The table lists the mean nearest-neighbour distance, minimum direct gap and formation energy of 10 crystals that contain phosphorus, calculated with PBEsol in VASP.

```
crystal       structure  mean nearest-neighbour distance (Å)  minimum direct gap (eV)  formation energy (eV/atom)
BPO4                 C2                                1.441                    3.770                      -2.160
B4Sb3P               Cm                                2.110                    0.551                       0.275
Al2GaBP4             Cm                                2.175                    0.644                      -0.314
Zn2Ge2SbAsP2         P1                                2.388                    0.436                      -0.103
Al3In2AsP4         Imm2                                2.409                    1.383                      -0.402
ScGaP2             P3m1                                2.423                    1.393                      -0.606
ScGa2In3P6           Cm                                2.433                    0.947                      -0.344
YGaP2              P3m1                                2.449                    1.111                      -0.557
Li3P           P6_3/mmc                                2.458                    2.037                      -0.707
KIn3P2Te2         P-4m2                                2.719                    0.366                      -0.345
```

As a tendency, crystals whose minimum direct gap is larger have a lower formation energy. The tendency does not hold for B4Sb3P and KIn3P2Te2: the minimum direct gap of B4Sb3P is larger (0.551 eV against 0.366 eV), but its formation energy, 0.275 eV/atom, is higher than that of KIn3P2Te2, -0.345 eV/atom.